## Crystals of space group P-43m: Poisson's ratio, longitudinal speed of sound, band gap and shear modulus

Below are the Poisson's ratio, longitudinal speed of sound, band gap and shear modulus for 9 crystals of space group P-43m. I computed every value with PBEsol in the unnamed plane-wave code. Some of these crystals exist only on paper, and nothing in these calculations tells me whether they can be made.

| crystal | Poisson's ratio | longitudinal speed of sound (km/s) | band gap (eV) | shear modulus (GPa) |
|---|---|---|---|---|
| CrReO4 | 0.4197 | 4.080 | 0.0 | 14.35 |
| V4Fe4Bi3Sb | 0.4062 | 4.550 | 0.3 | 32.35 |
| Mg3ZnSe4 | 0.3488 | 4.452 | 2.1 | 17.23 |
| Ti4Pd3PtGe4 | 0.3343 | 5.330 | 0.7 | 57.16 |
| Ti4PdPt3Ge4 | 0.3310 | 5.094 | 0.9 | 61.87 |
| Ti4Pt4Si3Ge | 0.3217 | 5.402 | 0.9 | 71.43 |
| Sc4Au4GeSn3 | 0.2955 | 4.321 | 0.2 | 48.71 |
| Ti4Co4SbAs3 | 0.2724 | 6.382 | 1.2 | 92.54 |
| Zr3TiNi4Ge4 | 0.2617 | 6.063 | 0.7 | 86.91 |

CrReO4 has the highest Poisson's ratio in the table (0.4197), and Zr3TiNi4Ge4 has the lowest Poisson's ratio (0.2617). Where the shear modulus is higher, the Poisson's ratio is usually lower. The rule is not strict.

I note Ti4PdPt3Ge4 as an exception. Against Sc4Au4GeSn3, it has the higher shear modulus (61.87 GPa against 48.71 GPa), while its Poisson's ratio is higher (0.3310 against 0.2955). Taking only the 5 crystals that contain titanium, I get a mean Poisson's ratio of 0.3042. The others give 0.3675.